The values of surface energy, mean nearest-neighbour distance and ionisation energy in this table are calculated, not measured. They come from r2SCAN runs in the unnamed plane-wave code for 18 films that contain mercury.

| crystal | crystal structure | film | surface energy (J/m²) | mean nearest-neighbour distance (Å) | ionisation energy (eV) |
|---|---|---|---|---|---|
| GaHgSbTe(11-20) | R3m | 8.9 Å | 0.3 | 2.664 | 5.044 |
| Cd2Hg3Te3Se2(010) | Cm | 6.9 Å | 0.2 | 2.682 | 5.376 |
| Cd4HgTe4Se(100) | Imm2 | 6.8 Å | 0.3 | 2.729 | 5.495 |
| InHgPSe(11-20) | R3m | 12.6 Å | 0.4 | 2.523 | 5.559 |
| MgCdHg3S5(100) | Imm2 | 6.2 Å | 0.4 | 2.476 | 5.631 |
| MgHgTe2(110) | I-42d | 9.1 Å | 0.3 | 2.763 | 5.636 |
| Mg2ZnHgO4(010) | Amm2 | 12.0 Å | 0.8 | 1.967 | 5.673 |
| CdHgTeSe(11-20) | P3m1 | 6.8 Å | 0.2 | 2.657 | 5.719 |
| ZnHgSe2(100) | Pna2_1 | 3.6 Å | 0.2 | 2.436 | 5.743 |
| ZnHg2TeS2(100) | Imm2 | 6.4 Å | 0.3 | 2.430 | 5.748 |
| Zn2CdHg3Se3S3(10-10) | P31m | 18.5 Å | 0.3 | 2.431 | 5.802 |
| Zn3Hg2Se5(100) | Imm2 | 4.1 Å | 0.3 | 2.420 | 5.837 |
| Cd3Hg2SeS4(100) | I-4m2 | 8.3 Å | 0.3 | 2.500 | 5.838 |
| Cd3Hg2Se2S3(11-20) | R3m | 8.6 Å | 0.3 | 2.514 | 5.901 |
| Zn2Cd2HgS5(11-20) | R3m | 4.0 Å | 0.3 | 2.348 | 6.174 |
| MgHgS2(010) | Cm | 4.1 Å | 0.4 | 2.399 | 6.363 |
| AlAgHg2S4(100) | I-42m | 5.8 Å | 0.4 | 2.305 | 6.565 |
| HgSO4(100) | Pmn2_1 | 16.4 Å | 0.4 | 1.610 | 7.844 |

Of all entries, MgHgTe2(110) shows the largest mean nearest-neighbour distance (2.763 Å). The smallest mean nearest-neighbour distance belongs to HgSO4(100) (1.610 Å). Where the mean nearest-neighbour distance is larger, the ionisation energy is mostly lower. Cd3Hg2Se2S3(11-20) has a larger mean nearest-neighbour distance than Mg2ZnHgO4(010), at 2.514 Å against 1.967 Å. Yet its ionisation energy is higher, at 5.901 eV against 5.673 eV.